# Crystals of space group C2/m and their calculated band gap and net spin moment per atom

Calculations with TPSS in VASP yielded the band gap and net spin moment per atom of 10 crystals of space group C2/m, which are listed below. The crystal structures had previously been relaxed with PBE.

| crystal | band gap (eV) | net moment per atom (μB) |
|---|---|---|
| HfIrMo2O8 | 0.000 | 0.2 |
| MnCo | 0.000 | 1.9 |
| MnGeS2 | 0.332 | 0.0 |
| MnH4Br2O2 | 2.185 | 0.6 |
| HfV2IrO8 | 0.000 | 0.1 |
| MnH4Cl2O2 | 2.256 | 0.6 |
| MnPbS2 | 0.501 | 0.0 |
| MnPtS2 | 0.292 | 0.0 |
| Ti4CrWN6 | 0.000 | 0.2 |
| FeCo | 0.000 | 2.2 |

No clear relation between the net spin moment per atom and the band gap is apparent in these data. The mean net spin moment per atom is 0.0 μB for the 3 crystals that contain sulfur and 0.8 μB for the rest of the set.